## Distance to the site's neighbours and maximum gap near the Fermi level: point defects in crystals that contain germanium

This table holds calculated distance to the site's neighbours and maximum gap near the Fermi level for 9 point defects in crystals that contain germanium. The method is PBEsol, and the program is GPAW 26.7.0.

| crystal | crystal structure | defect | mean distance to neighbours (Å) | max. gap near the Fermi level (eV) |
|---|---|---|---|---|
| Si3GeO8 | C2 | Ag-doped, cell of 24 atoms | 1.9450 | 1.96 |
| GeS2 | – | 25% In, sheet | 2.4380 | 1.32 |
| Ge3SnO8 | Cmmm | N-doped, cell of 24 atoms | 1.9632 | 0.57 |
| Si5Ge2 | R3m | As-doped, cell of 42 atoms | 2.4422 | 0.25 |
| Si2GeN4 | Pm | 6.25% S | 2.1910 | 2.11 |
| Si14GeSn | P-42m | Sb-doped, cell of 32 atoms | 2.5883 | 0.22 |
| Sc2Ge2S5 | – | 20% As, sheet | 2.6389 | 0.23 |
| SiGe2 | C2/m | 8.33% Al | 2.4431 | 0.35 |
| Ti4Pt4SiGe3 | Amm2 | Zr-doped, cell of 24 atoms | 2.6119 | 0.89 |

The distance to the site's neighbours ranges from 1.9450 Å for Ag-doped Si3GeO8 up to 2.6389 Å for Sc2Ge2S5 with 20% As. Crystals with a larger maximum gap near the Fermi level mostly have a smaller distance to the site's neighbours. Compare Zr-doped Ti4Pt4SiGe3 and As-doped Si5Ge2. The maximum gap near the Fermi level of Zr-doped Ti4Pt4SiGe3 is larger, 0.89 eV against 0.25 eV, but its distance to the site's neighbours is larger: 2.6119 Å against 2.4422 Å.